**Density, shear modulus and bulk modulus of crystals that contain selenium**

We ran PET-OMat-S calculations in UPET for 7 crystals that contain selenium, and the table gives their density, shear modulus and bulk modulus. The column for mean atomic mass is taken from the formula, not from the calculations.

| crystal | density (g/cm³) | mean atomic mass (u) | shear modulus (GPa) | bulk modulus (GPa) |
|---|---|---|---|---|
| Mg3PbSe4 (Pm-3m) | 5.21 | 74.50 | 34.48 | 57 |
| BeCdHgSe3 (P3m1) | 6.01 | 93.15 | 16.26 | 49 |
| NiPdTeSe (P3m1) | 8.25 | 92.92 | 16.25 | 101 |
| ZnCd7Te4Se2S2 (Pm) | 5.28 | 99.04 | 15.27 | 41 |
| FeRuTe2Se2 (P2/m) | 7.86 | 95.01 | 61.81 | 113 |
| CdW6SnSe6 (P-6) | 9.86 | 129.14 | 21.32 | 43 |
| Mg2Cd2Te3Se (C2) | 4.56 | 91.90 | 13.01 | 36 |

No crystal here exceeds the bulk modulus of FeRuTe2Se2, which is 113 GPa, and none falls below that of Mg2Cd2Te3Se, which is 36 GPa. There is a tendency for the shear modulus to be higher in crystals whose bulk modulus is higher. Compare NiPdTeSe with CdW6SnSe6. With 101 GPa, NiPdTeSe has a higher bulk modulus than CdW6SnSe6 (43 GPa), and still its shear modulus of 16.25 GPa is lower than that of CdW6SnSe6, which is 21.32 GPa. A mean bulk modulus of 42 GPa holds for the 4 crystals that contain cadmium, compared with 90 GPa for the others.